## Calculated density and mean nearest-neighbour distance for crystals of space group P-6m2 that contain gold

Below are calculated density and mean nearest-neighbour distance for 11 crystals of space group P-6m2 that contain gold. Method: PBEsol, program: SIESTA 5.4.2. The mean atomic mass column isn't a calculated result. It follows directly from the formula.

```
crystal	density (g/cm³)	mean nearest-neighbour distance (Å)	mean atomic mass (u)
Na2NbAuO4	5.7	2.0573	49.98
Al6CoAu	5.5	2.4671	52.22
K2NbAuO4	5.3	2.1207	54.01
Ga2CuAuO4	8.3	1.9539	57.99
NbAg2AuO4	8.3	2.0782	71.20
Au4Si3Ge3	9.5	2.6175	109.00
SrAg4Au	9.5	2.8757	119.35
LuAuSi	11.9	2.6501	133.34
Ag3Au3Sn2	12.9	2.9371	143.99
AgAu4Pd	16.3	2.6905	167.03
InAgAu4	15.5	2.7377	168.43
```

Crystals with a larger mean nearest-neighbour distance mostly have a higher mean atomic mass as well, though not in every case. This does not hold for Al6CoAu and Ga2CuAuO4, though: the mean nearest-neighbour distance of Al6CoAu is larger (2.4671 Å compared with 1.9539 Å), yet its mean atomic mass is lower than that of Ga2CuAuO4 (52.22 u compared with 57.99 u).